Listed below are volume per atom, Fermi velocity and lattice parameter c for 6 crystals with the hcp structure. None of the values is measured, since all come from optB86b-vdW calculations in VASP.

| crystal | volume per atom (Å³) | mean Fermi velocity (×10⁵ m/s) | c (Å) |
|---|---|---|---|
| Pd | 14.953 | 2.5 | 4.602 |
| Zr | 22.842 | 3.3 | 5.139 |
| Hf | 21.894 | 3.6 | 5.018 |
| Pt | 15.494 | 3.7 | 4.737 |
| Os | 14.168 | 7.8 | 4.337 |
| Ag | 17.166 | 13.3 | 4.738 |

The table shows no clear relation between the Fermi velocity and the lattice parameter c. Of the crystals listed, Ag has the highest Fermi velocity, at 13.3 ×10⁵ m/s. The lowest Fermi velocity belongs to Pd, at 2.5 ×10⁵ m/s.